A table of volume per atom and density for crystals of space group P-6m2 that contain sulfur

For 16 crystals of space group P-6m2 that contain sulfur I computed the volume per atom and density with PBE in the unnamed code. The table gives the results. I list the mean atomic mass for reference. It comes from the formula, not from the calculations.

| crystal | mean atomic mass (u) | volume per atom (Å³) | density (g/cm³) |
|---|---|---|---|
| MgCdS4 | 44.16 | 28.36 | 2.6 |
| Be2CdS3 | 37.77 | 18.69 | 3.4 |
| V3MoS8 | 42.10 | 19.88 | 3.5 |
| Zn2BeTeS2 | 55.25 | 25.60 | 3.6 |
| ZnSeS | 58.80 | 25.24 | 3.9 |
| Ga2S | 57.17 | 22.29 | 4.3 |
| In2SiS | 72.45 | 27.42 | 4.4 |
| HfGa2SeS2 | 76.84 | 27.99 | 4.6 |
| BiSbTe2S | 123.60 | 42.83 | 4.8 |
| Mo2Se2S | 76.38 | 24.99 | 5.1 |
| GdOsS3 | 88.73 | 25.88 | 5.7 |
| CdHgS2 | 94.28 | 27.12 | 5.8 |
| CsHfS2 | 93.88 | 24.77 | 6.3 |
| CsTaS2 | 94.50 | 22.47 | 7.0 |
| YPtS2 | 87.03 | 19.50 | 7.4 |
| Hf7S | 160.19 | 21.52 | 12.4 |

In this table I see no clear relation between the mean atomic mass and the volume per atom. The largest volume per atom I found is that of BiSbTe2S (42.83 Å³). The smallest volume per atom is that of Be2CdS3 (18.69 Å³).